Calculated density and minimum direct gap of crystals that contain aluminium

Calculated values of density and minimum direct gap are given for 7 crystals that contain aluminium. All calculations were carried out in Quantum ESPRESSO at the PBEsol level.

```
crystal,density (g/cm³),minimum direct gap (eV)
AlPO4 (P3_121),2.6,5.8
Sc2Al2GaN5 (Imm2),3.9,2.5
NbAlO4 (P-4m2),5.2,2.2
LaAlP2 (P3m1),3.5,0.9
Al2B3As5 (R3m),4.5,0.6
TiAl2Ru (F-43m),6.0,0.5
NbAlFe2 (Heusler),7.7,0.2
```

In general, the minimum direct gap is smaller where the density is higher. Compare Sc2Al2GaN5 and LaAlP2: the density is higher for Sc2Al2GaN5 (3.9 g/cm³ against 3.5 g/cm³), whereas the minimum direct gap of Sc2Al2GaN5 is larger (2.5 eV against 0.9 eV). This does not follow the tendency.